For 6 hafnium-doped crystals, the distance to the site's neighbours, substitution energy and change in volume per atom given here were obtained from LDA calculations carried out with Quantum ESPRESSO 7.5.

\begin{tabular}{lrrrrr}
\hline
crystal & crystal structure & defect & mean distance to neighbours (Å) & substitution energy (eV) & change in volume (\%) \\
\hline
Sc2VN3 & P-3m1 & Hf-doped, cell of 24 atoms & 2.1530 & -1.451 & 3.2 \\
ScAlN2 & R-3m & Hf-doped, +2\% biaxial strain in the (0001) plane, cell of 32 atoms & 2.1806 & -0.076 & 0.3 \\
ZrTiN2 & R-3m & Hf-doped, cell of 28 atoms & 2.2022 & -0.091 & -0.2 \\
YScN2 & P3m1 & Hf-doped, cell of 36 atoms & 2.2288 & -1.126 & -1.2 \\
TaRe & Cmmm & Hf-doped, cell of 32 atoms & 2.7527 & 0.033 & 0.4 \\
Ta3Nb2 & C2/m & Hf-doped, cell of 25 atoms & 2.8690 & 0.275 & 0.7 \\
\hline
\end{tabular}

Within this set, knowing the change in volume per atom of a crystal says little about its substitution energy. The change in volume per atom is largest for Hf-doped Sc2VN3, at 3.2 %, and smallest for Hf-doped YScN2, at -1.2 %.

Only neutral defects are treated, and the energies assume that atoms are exchanged with the pure elements.